# Calculated mean nearest-neighbour distance and density for crystals of space group Cm

Below are mean nearest-neighbour distance and density of 13 crystals of space group Cm. They come from PBEsol calculations run in VASP 6.6.1. The mean atomic mass is not a result of the calculations. It follows from the formula.

\begin{tabular}{lrrr}
\hline
crystal & mean atomic mass (u) & mean nearest-neighbour distance (Å) & density (g/cm³) \\
\hline
In4Ag6AuPd & 117.49 & 2.86 & 10.856 \\
Ti4TaW3C4 & 81.00 & 2.09 & 10.699 \\
NbPdW2Si5 & 78.60 & 2.58 & 9.258 \\
LaBi3O8 & 74.49 & 2.14 & 8.323 \\
La2Ga3In9 & 108.60 & 2.81 & 7.321 \\
Si7Pb9 & 128.84 & 2.63 & 6.961 \\
HfSeS & 96.51 & 2.57 & 6.869 \\
ZnCd2Hg3Te3S3 & 114.25 & 2.52 & 6.636 \\
AlGaIn3As4P & 77.18 & 2.49 & 5.059 \\
ZrNi2GeN4 & 42.16 & 1.86 & 4.636 \\
ZrSiN2O & 32.66 & 1.78 & 3.813 \\
MgCdS2 & 50.21 & 2.46 & 3.532 \\
SiC3 & 16.03 & 1.62 & 3.175 \\
\hline
\end{tabular}

Of all entries, In4Ag6AuPd has the largest mean nearest-neighbour distance (2.86 Å). SiC3 has the smallest (1.62 Å). Where the mean atomic mass is higher, the mean nearest-neighbour distance is usually larger too. Ti4TaW3C4 and AlGaIn3As4P go against the tendency. The mean atomic mass is higher for Ti4TaW3C4, at 81.00 u against 77.18 u. Its mean nearest-neighbour distance is still smaller, at 2.09 Å against 2.49 Å.